## Formation energy, volume per atom and minimum optical phonon frequency for a set of crystals of two elements

The formation energy, volume per atom and minimum optical phonon frequency given here for 10 crystals of two elements are calculated values (LDA, GPAW).

| crystal | structure | formation energy (eV/atom) | volume per atom (Å³) | min. optical phonon at Γ (cm⁻¹) |
|---|---|---|---|---|
| TaGe | P6_3/mmc | 0.38 | 21.0 | 38 |
| Cu3N | ReO3 type | 0.22 | 13.0 | 91 |
| CaC2 | P-1 | 0.10 | 14.8 | 262 |
| SiGe3 | P3m1 | 0.02 | 21.6 | 53 |
| GaSb | wurtzite | −0.13 | 27.6 | 36 |
| YAu3 | Cu3Au type | −0.59 | 19.1 | 64 |
| TiPd3 | Cu3Au type | −0.69 | 14.1 | 147 |
| MoSe2 | P6_3/mmc | −0.74 | 19.3 | 29 |
| Al2Pt | antifluorite | −0.89 | 16.8 | 242 |
| TaS2 | CdI2 type | −1.22 | 17.9 | 227 |

TaGe has the highest formation energy of all entries, 0.38 eV/atom, while TaS2 has the lowest formation energy, −1.22 eV/atom. The minimum optical phonon frequency and the formation energy show no systematic relation here.